Bulk moduli of crystals of space group Fm-3m that contain oxygen

The table holds 11 crystals of space group Fm-3m that contain oxygen. It lists their bulk moduli. LAMMPS 22 Jul 2025 was used to compute these with rigid-ion Morse. The column for mean atomic mass needs no calculation. It follows directly from the formula.

```
crystal    bulk modulus (GPa)  mean atomic mass (u)
BaCaZr2O6               182.7                 45.59
SrCaSn2O6               157.1                 46.11
Ca2SiGeO6               224.4                 27.69
SrCaTi2O6               173.0                 31.94
Ba2ZrSnO6               165.5                 58.06
BaSrTi2O6               165.3                 41.67
BaCaSn2O6               155.8                 51.08
Ba2TiSnO6               158.6                 53.72
Sr2TiGeO6               184.0                 39.17
Ca2TiSnO6               168.1                 34.27
Sr2TiSnO6               161.9                 43.78
```

The mean atomic mass mostly falls as the bulk modulus grows. A few crystals may break this pattern. Ba2ZrSnO6 and SrCaSn2O6 go against this tendency. Ba2ZrSnO6 has the higher bulk modulus, 165.5 GPa against 157.1 GPa. Yet its mean atomic mass is higher, 58.06 u against 46.11 u.

Compare also BaCaZr2O6 with BaSrTi2O6. The bulk modulus is higher for BaCaZr2O6, at 182.7 GPa against 165.3 GPa. The mean atomic mass does not follow. For BaCaZr2O6 it is 45.59 u, and for BaSrTi2O6 it is 41.67 u, so it is higher for BaCaZr2O6. In the series Ca2TiSnO6 168.1 GPa, Sr2TiSnO6 161.9 GPa, Ba2TiSnO6 158.6 GPa, one element moves down its group. The bulk modulus decreases every time.